## On the mean nearest-neighbour distance and minimum optical phonon frequency of crystals that contain oxygen

Calculations with PBE+D3(BJ) in SIESTA provide the mean nearest-neighbour distance and minimum optical phonon frequency of the 13 crystals that contain oxygen gathered in the table below.

```json
[
  {"crystal": "ZnCdO2", "structure": "Pmc2_1", "mean nearest-neighbour distance (Å)": 2.0390, "min. optical phonon at Γ (cm⁻¹)": 29.4},
  {"crystal": "AlInO3", "structure": "R-3c", "mean nearest-neighbour distance (Å)": 1.9558, "min. optical phonon at Γ (cm⁻¹)": -115.0},
  {"crystal": "ZnAl2SnO6", "structure": "P-3m1", "mean nearest-neighbour distance (Å)": 1.9127, "min. optical phonon at Γ (cm⁻¹)": 69.1},
  {"crystal": "Li2Bi2SO3", "structure": "Imm2", "mean nearest-neighbour distance (Å)": 2.2759, "min. optical phonon at Γ (cm⁻¹)": -87.4},
  {"crystal": "BaSnO3", "structure": "cubic perovskite", "mean nearest-neighbour distance (Å)": 2.2655, "min. optical phonon at Γ (cm⁻¹)": 119.4},
  {"crystal": "Mg3ZnO4", "structure": "Pm-3m", "mean nearest-neighbour distance (Å)": 2.1235, "min. optical phonon at Γ (cm⁻¹)": 169.3},
  {"crystal": "AlInCu2O4", "structure": "P-3m1", "mean nearest-neighbour distance (Å)": 1.9149, "min. optical phonon at Γ (cm⁻¹)": 37.8},
  {"crystal": "Mg3ZnO4", "structure": "Cmmm", "mean nearest-neighbour distance (Å)": 2.1115, "min. optical phonon at Γ (cm⁻¹)": 152.7},
  {"crystal": "CdSnO3", "structure": "R32", "mean nearest-neighbour distance (Å)": 2.1449, "min. optical phonon at Γ (cm⁻¹)": 87.8},
  {"crystal": "BiClO", "structure": "P4/nmm", "mean nearest-neighbour distance (Å)": 2.6022, "min. optical phonon at Γ (cm⁻¹)": 71.8},
  {"crystal": "Sr2InSbO6", "structure": "P4/mmm", "mean nearest-neighbour distance (Å)": 2.1822, "min. optical phonon at Γ (cm⁻¹)": -28.1},
  {"crystal": "SiO2", "structure": "P6_222", "mean nearest-neighbour distance (Å)": 1.6274, "min. optical phonon at Γ (cm⁻¹)": -81.1},
  {"crystal": "InCuO2", "structure": "P6_3/mmc", "mean nearest-neighbour distance (Å)": 1.9363, "min. optical phonon at Γ (cm⁻¹)": 28.4}
]
```

If one sets the mean nearest-neighbour distance against the minimum optical phonon frequency, no consistent pattern emerges for these crystals. Among these crystals the minimum optical phonon frequency is highest for Mg3ZnO4 (Pm-3m), at 169.3 cm⁻¹, and lowest for AlInO3, at −115.0 cm⁻¹. Averaged over the 4 crystals that contain zinc, the minimum optical phonon frequency comes to 105.1 cm⁻¹, compared with 3.7 cm⁻¹ for the remainder.

Following common practice, the table reports imaginary phonon frequencies as negative values, and each of these indicates that the structure, as given, is not stable. A calculation of this kind cannot decide whether a crystal can be made, and some of the crystals here exist only on paper.